**Calculated mean nearest-neighbour distance and net spin moment per atom for crystals that contain iron**

The table lists the mean nearest-neighbour distance and net spin moment per atom of 16 crystals that contain iron, calculated with PBEsol in VASP.

```
crystal,mean nearest-neighbour distance (Å),net moment per atom (μB)
FeCo3 (Fm-3m),2.41,1.9
Fe8Ni3Cu (P-3m1),2.48,1.8
Fe2CoPt (Pmm2),2.55,1.8
Fe5Ni2Pt3 (P4/mmm),2.56,1.6
Mn2FeCu4Pt (Pmm2),2.56,1.3
FeNiSb (half-Heusler),2.50,1.1
FeGe (P6_3/mmc),2.32,0.9
CrFeAs2 (P-3m1),2.41,0.6
Fe2PBr (R-3m),2.32,0.5
NaFeS2O8 (C2/m),1.59,0.4
Sr2FeMoO6 (Fm-3m),2.11,0.4
CaFeSi2O6 (C2/c),1.74,0.4
Fe3Co3O8 (R-3m),1.89,0.4
ScTi2FeO6 (R3),1.95,0.3
Fe2CoNiB4 (Pmc2_1),1.95,0.2
FeHSe2 (Cmcm),2.05,0.1
```

Where the net spin moment per atom is larger, the mean nearest-neighbour distance is usually larger too. The tendency fails for NaFeS2O8 and FeHSe2. Although NaFeS2O8 has the larger net spin moment per atom, 0.4 μB against 0.1 μB, its mean nearest-neighbour distance of 1.59 Å is smaller than the 2.05 Å of FeHSe2. FeCo3 and Mn2FeCu4Pt form a further exception. The net spin moment per atom of FeCo3, 1.9 μB, is larger than the 1.3 μB of Mn2FeCu4Pt, but its mean nearest-neighbour distance, 2.41 Å, is smaller than the 2.56 Å of Mn2FeCu4Pt.